Calculations with RPBE+D3 in GPAW supply the band gap, electron affinity and ionisation energy of the 9 single layers shown below. Structural relaxation preceded these calculations and was carried out with PBEsol.

```json
[
  {"crystal": "In2Se3", "band gap (eV)": 0.5, "electron affinity (eV)": 5.552, "ionisation energy (eV)": 6.084},
  {"crystal": "Sb2Se3", "band gap (eV)": 0.6, "electron affinity (eV)": 4.673, "ionisation energy (eV)": 5.281},
  {"crystal": "As2Te3", "band gap (eV)": 0.8, "electron affinity (eV)": 3.585, "ionisation energy (eV)": 4.340},
  {"crystal": "Bi2Se3", "band gap (eV)": 1.0, "electron affinity (eV)": 4.855, "ionisation energy (eV)": 5.816},
  {"crystal": "As2Se3", "band gap (eV)": 1.4, "electron affinity (eV)": 3.661, "ionisation energy (eV)": 5.075},
  {"crystal": "AgBiCl4", "band gap (eV)": 1.8, "electron affinity (eV)": 4.331, "ionisation energy (eV)": 6.101},
  {"crystal": "KBiCl4", "band gap (eV)": 2.8, "electron affinity (eV)": 4.500, "ionisation energy (eV)": 7.304},
  {"crystal": "NaBiCl4", "band gap (eV)": 2.9, "electron affinity (eV)": 4.470, "ionisation energy (eV)": 7.398},
  {"crystal": "LiBiCl4", "band gap (eV)": 3.0, "electron affinity (eV)": 4.311, "ionisation energy (eV)": 7.303}
]
```

The band gap ranges from 0.5 eV for In2Se3 to 3.0 eV for LiBiCl4. As a rule, the band gap and the ionisation energy rise together in this table, although individual crystals may depart from this. Compare As2Se3 and In2Se3: the band gap is larger for As2Se3 (1.4 eV against 0.5 eV), whereas the ionisation energy of As2Se3 is lower (5.075 eV against 6.084 eV). This does not follow the tendency. Taking separately the 4 crystals that contain chlorine, one obtains a mean band gap of 2.6 eV. The remaining crystals give 0.9 eV.